# Crystals of space group P6_3/mmc that contain nitrogen: formation energy and lattice parameter a

Here you will find 8 crystals of space group P6_3/mmc that contain nitrogen, each with its formation energy and lattice parameter a as calculated in SevenNet at the SevenNet-l3i5 level.

| crystal | formation energy (eV/atom) | a (Å) |
|---|---|---|
| Zr4AlN3 | −1.42 | 3.25 |
| HfMo2N3 | −0.73 | 2.96 |
| Hf4AlN3 | −1.46 | 3.22 |
| MoN | −0.42 | 2.87 |
| Hf2SN2 | −1.82 | 3.59 |
| TiCuN2 | −0.38 | 2.93 |
| Ti4AlN3 | −1.53 | 3.00 |
| NbN | −0.91 | 2.99 |

Hf2SN2 has the largest lattice parameter a in the table, at 3.59 Å, and MoN the smallest, at 2.87 Å. A higher formation energy tends to come with a smaller lattice parameter a in this table. It does not hold for Zr4AlN3 and Ti4AlN3. Here the crystal with the higher formation energy, Zr4AlN3 (−1.42 eV/atom against −1.53 eV/atom), is also the one whose lattice parameter a is larger (3.25 Å against 3.00 Å). For the 3 crystals that contain hafnium, the mean lattice parameter a is 3.26 Å, while the other crystals average 3.01 Å.